**Calculated bulk modulus, elastic constant C33 and shear modulus, crystals that contain carbon**

For 10 crystals that contain carbon I ran PET-OMAD-S calculations in UPET 0.3.1. The table gives the resulting bulk modulus, elastic constant C33 and shear modulus. Calculations of this kind do not show whether all of these crystals can be made. Some exist only on paper.

| crystal | structure | bulk modulus (GPa) | C33 (GPa) | shear modulus (GPa) |
|---|---|---|---|---|
| Ti5NbC3 | P31m | 143 | 272.7 | 68 |
| Ti4AlInC2 | P-6m2 | 130 | 240.2 | 93 |
| Nb5Al2C3 | R-3m | 172 | 300.6 | 111 |
| Zr3HfC3N | R3m | 226 | 398.8 | 155 |
| Sc2Pb2P2C | P-6m2 | 55 | 108.6 | 14 |
| NbVCO | R3m | 224 | 320.2 | 74 |
| Zr3HfWC5 | R3m | 246 | 434.0 | 167 |
| Ge2SnPb2C | I-4m2 | 52 | 71.1 | 21 |
| Y6GaPbC2 | P4/mmm | 78 | 181.6 | 66 |
| Si4Ge3Sn2C3 | P3m1 | 102 | 232.7 | 55 |

The shear modulus is highest for Zr3HfWC5, with 167 GPa, and lowest for Sc2Pb2P2C, with 14 GPa. Crystals with a higher elastic constant C33 mostly have a higher shear modulus too. One exception: Ti5NbC3 has a higher elastic constant C33 than Ti4AlInC2, 272.7 GPa against 240.2 GPa, but its shear modulus is lower, 68 GPa against 93 GPa. Crystals that contain lead (3 of them) show a mean shear modulus of 34 GPa. The others show 103 GPa.